Below, 12 crystals of space group R-3m are listed together with their density of states near the Fermi level and formation energy, which were obtained from PBE calculations in SIESTA.

| crystal | DOS within 0.2 eV of the Fermi level (states/eV per atom) | formation energy (eV/atom) |
|---|---|---|
| Zn6AlBi | 0.3 | 0.1102 |
| Co2PtRh | 1.2 | 0.0316 |
| Fe5Co3Pt2 | 1.2 | −0.0594 |
| TiAl4 | 0.6 | −0.1053 |
| Al2Cu5Ag | 0.3 | −0.1446 |
| Mg2ZnCu3 | 0.4 | −0.1905 |
| BaAlAg2 | 0.6 | −0.2877 |
| BaInAg2 | 0.7 | −0.2995 |
| TiPbN2 | 0.2 | −0.6102 |
| Mg2SbBr | 0.1 | −0.7689 |
| V5C2N3 | 0.7 | −0.9261 |
| Mn2Ni3O5 | 0.6 | −0.9263 |

- The formation energy ranges from −0.9263 eV/atom for Mn2Ni3O5 to 0.1102 eV/atom for Zn6AlBi.
- In this set, the density of states near the Fermi level and the formation energy appear to be unrelated.
- The mean formation energy is −0.1069 eV/atom for the 4 crystals that contain aluminium and −0.4687 eV/atom for all others.